The table lists the maximum atomic spin moment and distance to the site's neighbours of 11 point defects in crystals that contain iron, calculated with PBEsol in VASP.

| crystal | crystal structure | defect | max. spin moment of an atom (μB) | mean distance to neighbours (Å) |
|---|---|---|---|---|
| ZrFe2 | cubic Laves | 12.5% Ta | 1.7 | 2.8677 |
| Fe3Sn | P6_3/mmc | Co-doped, cell of 24 atoms | 2.3 | 2.6344 |
| GaFe3 | Cu3Au type | 25% Zn | 2.3 | 2.5384 |
| FeAgO2 | R-3m | 14.3% Mn | 2.4 | 1.9177 |
| Fe3Si | Fm-3m | Ge-doped, cell of 32 atoms | 2.5 | 2.4297 |
| MnFe2Si | Heusler | Mg-doped, cell of 32 atoms | 2.5 | 2.4590 |
| Fe5Ni3 | C222 | 20% Zn, +2% biaxial strain in the (001) plane | 2.6 | 2.5274 |
| Fe5Co3 | Im-3m | Mn-doped, cell of 32 atoms | 2.6 | 2.4239 |
| Fe9Co7 | Pm-3m | 11.1% Mn | 2.7 | 2.4297 |
| Fe5Co4Pt | P4/mmm | 25% Ni | 2.8 | 2.5876 |
| Fe3Ni5Pt4 | Pmmm | 25% Zn | 3.0 | 2.5772 |

The largest distance to the site's neighbours in the table belongs to ZrFe2 with 12.5% Ta (2.8677 Å), the smallest to FeAgO2 with 14.3% Mn (1.9177 Å). The distance to the site's neighbours and the maximum atomic spin moment show no clear relation in this table.